## The elastic constant C11, transverse speed of sound and elastic constant C12 of crystals of space group R-3m

My calculations with PET-OMat-S in UPET gave the elastic constant C11, transverse speed of sound and elastic constant C12 of the 16 crystals of space group R-3m shown in the table.

| crystal | C11 (GPa) | transverse speed of sound (km/s) | C12 (GPa) |
|---|---|---|---|
| Zr2Nb2MoC5 | 454.2 | 4.6 | 149.84 |
| Zr4HfC2N3 | 427.6 | 4.3 | 130.52 |
| Hf3Si3N8 | 416.9 | 4.1 | 141.17 |
| CoNi3 | 357.7 | 3.3 | 133.49 |
| Y2Sc3N5 | 346.7 | 5.1 | 92.17 |
| Nb6MoN7 | 337.1 | 2.7 | 211.43 |
| MnCo2Ni2 | 300.8 | 3.3 | 75.13 |
| Zr2VMn4W | 255.7 | 2.7 | 117.99 |
| Cu6Pt | 255.3 | 2.3 | 110.56 |
| CrFe3 | 230.2 | 2.8 | 65.41 |
| Li2Cr3SeO8 | 199.2 | 4.1 | 69.82 |
| TaVGe2 | 195.7 | 2.1 | 93.71 |
| CuPdO2 | 168.2 | 2.3 | 111.93 |
| CdFe6Si | 156.7 | 2.3 | 5.80 |
| Ge2TeSe | 91.8 | 2.3 | 24.03 |
| K4SeS | 27.6 | 2.0 | 12.66 |

The transverse speed of sound ranges from 2.0 km/s for K4SeS to 5.1 km/s for Y2Sc3N5. As far as I can see, the elastic constant C11 tends to be higher where the transverse speed of sound is higher, with some exceptions. An example that breaks the pattern is Li2Cr3SeO8 compared with Nb6MoN7. Its transverse speed of sound (4.1 km/s) is higher than that of Nb6MoN7 (2.7 km/s), and still its elastic constant C11 (199.2 GPa) is lower than the 337.1 GPa of Nb6MoN7. Ge2TeSe and TaVGe2 also do not follow the pattern. With 2.3 km/s, Ge2TeSe has the higher transverse speed of sound of the two (TaVGe2 has 2.1 km/s), but its elastic constant C11 is lower: 91.8 GPa for Ge2TeSe and 195.7 GPa for TaVGe2.